We calculate the density and effective hole mass of 6 crystals of space group F-43m with PBE, using the unnamed plane-wave code, and collect the values in the table below.

\begin{tabular}{lrr}
\hline
crystal & density (g/cm³) & hole mass (mₑ) \\
\hline
BaHfTiSnO6 & 7.08 & 0.88 \\
Ag8SO3 & 6.36 & 0.57 \\
BaCaHfTiO6 & 6.22 & 1.25 \\
BaSrZrTiO6 & 5.60 & 1.22 \\
BaLiScTeO6 & 5.52 & 0.96 \\
Ag8S3O & 5.46 & 0.64 \\
\hline
\end{tabular}

The density does not follow the effective hole mass in any clear way here. BaHfTiSnO6 has the highest density in the table, at 7.08 g/cm³, and Ag8S3O the lowest, at 5.46 g/cm³.